### Calculated substitution energy and density of states near the Fermi level of calcium-doped crystals

We calculated the substitution energy and density of states near the Fermi level of 13 calcium-doped crystals. The method was PBEsol, and the runs were done in VASP.

| crystal | crystal structure | defect | substitution energy (eV) | DOS within 0.4 eV of the Fermi level (states/eV per atom) |
|---|---|---|---|---|
| Co | fcc | Ca-doped, cell of 27 atoms | 2.6 | 1.090 |
| ScNi2 | cubic Laves | Ca-doped, cell of 24 atoms | 1.2 | 0.785 |
| Cu3Ag2Se4 | P-43m | Ca-doped, cell of 36 atoms | −2.4 | 0.638 |
| SrRuO3 | Imma | Ca-doped, cell of 30 atoms | 0.1 | 0.544 |
| BaSrBi6 | P4/mmm | Ca-doped, cell of 32 atoms | 0.3 | 0.536 |
| SrGa2 | P6/mmm | Ca-doped, cell of 24 atoms | 0.1 | 0.453 |
| LaAgPb5 | P4/mmm | Ca-doped, cell of 28 atoms | 0.3 | 0.449 |
| BaNi2P4 | I4/mmm | Ca-doped, cell of 28 atoms | 0.6 | 0.355 |
| Au5Sn | R32 | Ca-doped, cell of 24 atoms | −1.7 | 0.301 |
| La2Zn17 | R-3m | Ca-doped, cell of 38 atoms | 0.9 | 0.280 |
| Sr2TiNbO6 | I4/m | Ca-doped, cell of 30 atoms | 0.3 | 0.215 |
| Ba2Nb5O9 | P4/mmm | Ca-doped, cell of 32 atoms | 0.9 | 0.202 |
| LaB6 | Pm-3m | Ca-doped, cell of 56 atoms | 1.2 | 0.129 |

In the table, Ca-doped Co has the highest substitution energy. That value is 2.6 eV. At the other end sits Ca-doped Cu3Ag2Se4, with −2.4 eV. The density of states near the Fermi level and the substitution energy do not track each other here. Knowing one tells you little about the other.

These are neutral defects. Their energies count atoms as exchanged with the pure elements.